**Table of shear modulus, volume per atom and maximum zone-centre phonon frequency without LO shift for crystals of space group Pmm2**

Below you'll find 17 crystals of space group Pmm2 with their shear modulus, volume per atom and maximum zone-centre phonon frequency without LO shift. These are calculated values. The method was MACE-MPA-0, run in MACE 0.3.16.

```
crystal	shear modulus (GPa)	volume per atom (Å³)	max. phonon at Γ, no LO shift (cm⁻¹)
SnPb7	3.0	41.7	128.91
NiCuAg4Sb2	15.1	18.0	156.37
Mg2CdPb	7.8	24.3	180.99
NiIrW2	117.8	14.3	181.35
Ni3Pd3Sn2	42.1	14.8	209.57
TaCo5CuRu	86.5	12.2	228.59
Co11Ru	97.5	11.2	249.40
MnFeCoNi5	97.3	11.3	261.93
MgZn2HgSe4	18.6	26.2	279.77
TaNb3AsP3	107.3	16.0	300.67
Al5NiAg2	27.7	15.6	304.34
GaInAsP	29.0	25.1	309.24
Ti2NbCo8Cu	72.7	12.4	358.01
LiZrNbCu	24.9	16.7	399.21
Ti2SiC	19.6	13.4	433.61
B4SbAsP2	66.1	13.8	552.66
SrZr2PbO6	50.8	15.1	718.95
```

The highest maximum zone-centre phonon frequency without LO shift belongs to SrZr2PbO6, with 718.95 cm⁻¹. The lowest belongs to SnPb7, with 128.91 cm⁻¹. In this set, the maximum zone-centre phonon frequency without LO shift doesn't follow the volume per atom in any clear direction.

Keep in mind that these calculations say nothing about whether each crystal can actually be made. A few are known only on paper.